**Crystals that contain nickel and their calculated transverse speed of sound, formation energy, elastic constant C13 and Young's modulus**

The table lists the transverse speed of sound, formation energy, elastic constant C13 and Young's modulus of 13 crystals that contain nickel. All values were calculated with PET-OMat-S in UPET.

| crystal | structure | transverse speed of sound (km/s) | formation energy (eV/atom) | C13 (GPa) | Young's modulus (GPa) |
|---|---|---|---|---|---|
| InNi2Cu | I4/mmm | 2.471 | -0.077 | 124 | 150 |
| NiRuSi2 | P4/mmm | 2.971 | -0.429 | 174 | 179 |
| Al4Co4NiRu | P4/mmm | 3.670 | -0.432 | 138 | 240 |
| NiAuSn2 | P3m1 | 1.714 | -0.221 | 71 | 80 |
| Ni3Pd | P-6m2 | 2.554 | 0.092 | 126 | 170 |
| Ga2NiTe4 | P-42m | 1.425 | -0.219 | 26 | 31 |
| Ni2CuPt | P3m1 | 2.414 | 0.024 | 120 | 193 |
| CrFeNiPt | P4mm | 2.945 | -0.052 | 144 | 262 |
| Zr2NiRuSi2 | R-3m | 2.610 | -0.349 | 108 | 115 |
| SrTiNi2Bi2 | R3m | 2.030 | -0.337 | 39 | 84 |
| Co6NiPdSi8 | R3 | 3.697 | -0.537 | 143 | 243 |
| CoNi4Pd2Pt | P4mm | 2.590 | 0.000 | 155 | 203 |
| Ni3Pt2Si3Ge2 | P3m1 | 1.236 | -0.121 | 103 | 38 |

The transverse speed of sound ranges from 1.236 km/s for Ni3Pt2Si3Ge2 to 3.697 km/s for Co6NiPdSi8. Crystals with a higher transverse speed of sound mostly have a higher Young's modulus as well. Compare Zr2NiRuSi2 with Ni2CuPt. The transverse speed of sound is higher for Zr2NiRuSi2 (2.610 km/s against 2.414 km/s). The Young's modulus is lower for Zr2NiRuSi2 (115 GPa against 193 GPa). This runs against the tendency. The mean transverse speed of sound is 3.319 km/s for the 3 crystals that contain cobalt. It is 2.237 km/s for all other crystals.